**Crystals with the wurtzite structure: lattice parameter a, density and minimum direct gap**

This table holds calculated lattice parameter a, density and minimum direct gap for 9 crystals with the wurtzite structure. The method was r2SCAN+rVV10, and the program was VASP 6.6.1. The mean atomic mass column follows directly from each formula.

```
crystal,a (Å),density (g/cm³),minimum direct gap (eV),mean atomic mass (u)
MgTe,4.557,3.78,3.147,75.95
SiSn,4.236,4.49,0.431,73.40
PbO,4.201,8.78,2.146,111.60
SiGe,3.903,3.93,0.778,50.36
BeS,3.430,2.37,5.615,20.54
BAs,3.362,5.22,2.441,42.87
ZnO,3.233,5.73,1.180,40.69
SiC,3.071,3.23,4.463,20.05
BeO,2.689,3.04,8.525,12.51
```

Mean atomic mass and lattice parameter a tend to rise together in this table. An exception is PbO. Its mean atomic mass, 111.60 u, is higher than that of MgTe, 75.95 u, but its lattice parameter a, 4.201 Å, is smaller than the 4.557 Å of MgTe.